Young's modulus, longitudinal speed of sound, effective hole mass and transverse speed of sound computed for a set of crystals of three elements

The table lists the Young's modulus, longitudinal speed of sound, effective hole mass and transverse speed of sound of 6 crystals of three elements, calculated with vdW-DF-cx in SIESTA 5.4.2.

\begin{tabular}{lrrrrr}
\hline
crystal & structure & Young's modulus (GPa) & longitudinal speed of sound (km/s) & hole mass (mₑ) & transverse speed of sound (km/s) \\
\hline
Na4Br3F & Pm-3m & 36 & 3.78 & 1.880 & 2.19 \\
Na2BrF & P4/mmm & 43 & 4.24 & 1.771 & 2.48 \\
Na4BrF3 & Pm-3m & 48 & 4.56 & 1.843 & 2.72 \\
HfPtSi & half-Heusler & 187 & 4.80 & 0.453 & 2.43 \\
HfNiGe & half-Heusler & 197 & 4.86 & 0.542 & 2.73 \\
GaAlN2 & P3m1 & 277 & 8.50 & 0.626 & 4.87 \\
\hline
\end{tabular}

Na4Br3F has the largest effective hole mass in the set, 1.880 mₑ, while HfPtSi has the smallest effective hole mass, 0.453 mₑ. The longitudinal speed of sound tends to fall as the effective hole mass rises across the table. Compared with HfPtSi, GaAlN2 goes against the tendency. Its effective hole mass is larger (0.626 mₑ against 0.453 mₑ), but its longitudinal speed of sound is higher (8.50 km/s against 4.80 km/s). The mean effective hole mass is 1.831 mₑ for the 3 crystals that contain bromine and 0.540 mₑ for the others.